Calculated values of Young's modulus and density are given below for 6 crystals of space group P3m1. All were obtained with MACE-MPA-0 in MACE 0.3.16.

| crystal | Young's modulus (GPa) | density (g/cm³) |
|---|---|---|
| Zn3Te2Se | 55.29 | 5.284 |
| Si5Pb | 77.32 | 4.100 |
| Zn5CuO6 | 92.70 | 5.463 |
| Ni7Si2Ge2 | 133.19 | 7.616 |
| Co5Ru2Si2Ge2 | 142.19 | 8.213 |
| TaGeC2 | 165.24 | 8.769 |

The highest density in the table is found for TaGeC2 (8.769 g/cm³), the lowest for Si5Pb (4.100 g/cm³). A general tendency is seen: as the density becomes higher, the Young's modulus mostly becomes higher too. The tendency does not hold for Zn3Te2Se compared with Si5Pb. With density values of 5.284 g/cm³ and 4.100 g/cm³, their Young's moduli are 55.29 GPa and 77.32 GPa, so the Young's modulus of Zn3Te2Se is lower. Among the 3 crystals that contain germanium, the density averages 8.199 g/cm³, against 4.949 g/cm³ among the others.